Maximum zone-centre phonon frequency without LO shift, elastic constant C33 and bulk modulus for a set of crystals of four elements

Here we look at 12 crystals of four elements. For each one, the maximum zone-centre phonon frequency without LO shift, elastic constant C33 and bulk modulus were calculated with PET-OMat-S, using UPET.

```
crystal,structure,"max. phonon at Γ, no LO shift (cm⁻¹)",C33 (GPa),bulk modulus (GPa)
Cs2InAuI6,P4/mmm,133,25.8,18.00
AlGaIn2Sb4,I-4,289,59.6,40.54
Al2GaIn2Sb5,R3m,307,83.2,41.95
AlGa2SbAs2,I-4m2,346,84.2,55.84
AlHgSbSe,R3m,334,86.4,41.87
InNiAuSn,P3m1,214,168.6,85.64
AlGa2P2N,P3m1,662,203.2,89.22
PrMnSO2,P4/mmm,491,222.5,120.11
Zr2Co2SbAs,R3m,254,226.4,128.32
Li2IrOsO6,R3,686,230.4,155.33
Cr4AlGeC2,P-6m2,652,295.1,172.73
Ti2CrMo5N8,P3m1,627,679.4,309.82
```

The elastic constant C33 ranges from 25.8 GPa for Cs2InAuI6 up to 679.4 GPa for Ti2CrMo5N8. The elastic constant C33 and the bulk modulus tend to rise together in this table, although not without exception. Compared with Al2GaIn2Sb5, AlHgSbSe has the higher elastic constant C33 (86.4 GPa against 83.2 GPa), yet its bulk modulus of 41.87 GPa is lower than the 41.95 GPa of Al2GaIn2Sb5. The mean elastic constant C33 is 84.3 GPa for the 4 crystals that contain indium, and 253.4 GPa for those that do not.